### Distance to the site's neighbours, maximum gap near the Fermi level and change in volume per atom of point defects in crystals that contain phosphorus

The distance to the site's neighbours, maximum gap near the Fermi level and change in volume per atom of 8 point defects in crystals that contain phosphorus were calculated with PBE in ABINIT, and the results are collected in the following table.

```json
[
  {"crystal": "AlB2SbP2", "crystal structure": "P3m1", "defect": "Ge-doped, cell of 24 atoms", "mean distance to neighbours (Å)": 2.1132, "max. gap near the Fermi level (eV)": 0.298, "change in volume (%)": -2.752},
  {"crystal": "GaBP2", "crystal structure": "P-4m2", "defect": "Zn-doped, cell of 32 atoms", "mean distance to neighbours (Å)": 2.3013, "max. gap near the Fermi level (eV)": 0.244, "change in volume (%)": -0.607},
  {"crystal": "GaAlP2", "crystal structure": "R3m", "defect": "14.3% Si", "mean distance to neighbours (Å)": 2.3035, "max. gap near the Fermi level (eV)": 1.573, "change in volume (%)": -0.925},
  {"crystal": "AlGa3As2P2", "crystal structure": "Pm", "defect": "16.7% Si, +1.6% biaxial strain in the (001) plane", "mean distance to neighbours (Å)": 2.3504, "max. gap near the Fermi level (eV)": 0.799, "change in volume (%)": -1.044},
  {"crystal": "Al3GaB2P6", "crystal structure": "Cm", "defect": "Sn-doped, cell of 36 atoms", "mean distance to neighbours (Å)": 2.4862, "max. gap near the Fermi level (eV)": 0.672, "change in volume (%)": 1.379},
  {"crystal": "Al2GaInP4", "crystal structure": "P-4m2", "defect": "12.5% Bi", "mean distance to neighbours (Å)": 2.6633, "max. gap near the Fermi level (eV)": 0.944, "change in volume (%)": 5.778},
  {"crystal": "AlIn3P4", "crystal structure": "P-42m", "defect": "25% Se, −2.4% biaxial strain in the (001) plane", "mean distance to neighbours (Å)": 2.6711, "max. gap near the Fermi level (eV)": 0.513, "change in volume (%)": 4.921},
  {"crystal": "AlInP2", "crystal structure": "P3m1", "defect": "Pb-doped, cell of 36 atoms", "mean distance to neighbours (Å)": 2.7364, "max. gap near the Fermi level (eV)": 0.336, "change in volume (%)": 2.447}
]
```

No crystal in the table exceeds the change in volume per atom of Al2GaInP4 with 12.5% Bi (5.778 %), and none falls below that of Ge-doped AlB2SbP2 (-2.752 %). Distance to the site's neighbours and change in volume per atom are positively correlated in this set: crystals whose distance to the site's neighbours is larger mostly have a larger change in volume per atom. This does not apply to every pair. AlGa3As2P2 with 16.7% Si has a larger distance to the site's neighbours than Zn-doped GaBP2 (2.3504 Å and 2.3013 Å) and nevertheless a smaller change in volume per atom (-1.044 % and -0.607 %). For the crystals that contain indium, 3 in number, the change in volume per atom averages 4.382 %. The others average -0.790 %.